# A look at Fermi velocity and density of states near the Fermi level in crystals of space group R-3m

None of the numbers below were measured. The Fermi velocity and density of states near the Fermi level of these 9 crystals of space group R-3m were calculated with PBE in FLEUR MaX-R8.1. The atomic positions and cell shapes come from an earlier relaxation with LDA. The mean atomic mass is simply worked out from the formula, not calculated like the other properties.

```
crystal  mean Fermi velocity (×10⁵ m/s)  mean atomic mass (u)  DOS within 0.2 eV of the Fermi level (states/eV per atom)
NiPt                              3.402                   127                                                       1.42
PtIr                              4.988                   194                                                       1.29
NaTiS2                            3.290                    34                                                       0.58
TaCrC2                            3.479                    64                                                       0.56
Hf2AsC                            6.144                   111                                                       0.35
Ti2CN                             6.201                    30                                                       0.32
ZnHgS2                            4.267                    83                                                       0.28
ZnAg                             12.031                    87                                                       0.27
ZnCu                             11.376                    64                                                       0.27
```

The density of states near the Fermi level generally moves against the Fermi velocity. Crystals with a higher Fermi velocity mostly show a lower density of states near the Fermi level, even if not all of them do. PtIr and TaCrC2 go against this trend. PtIr has the higher Fermi velocity (4.988 ×10⁵ m/s against 3.479 ×10⁵ m/s), yet its density of states near the Fermi level is higher, at 1.29 states/eV per atom against 0.56 states/eV per atom.

The comparison of Hf2AsC with ZnHgS2 also goes against the trend. The Fermi velocity of Hf2AsC is higher (6.144 ×10⁵ m/s versus 4.267 ×10⁵ m/s), while its density of states near the Fermi level (0.35 states/eV per atom) is higher than that of ZnHgS2 (0.28 states/eV per atom). Split the table in two. The 3 crystals that contain zinc average 0.27 states/eV per atom in density of states near the Fermi level, the others 0.75 states/eV per atom.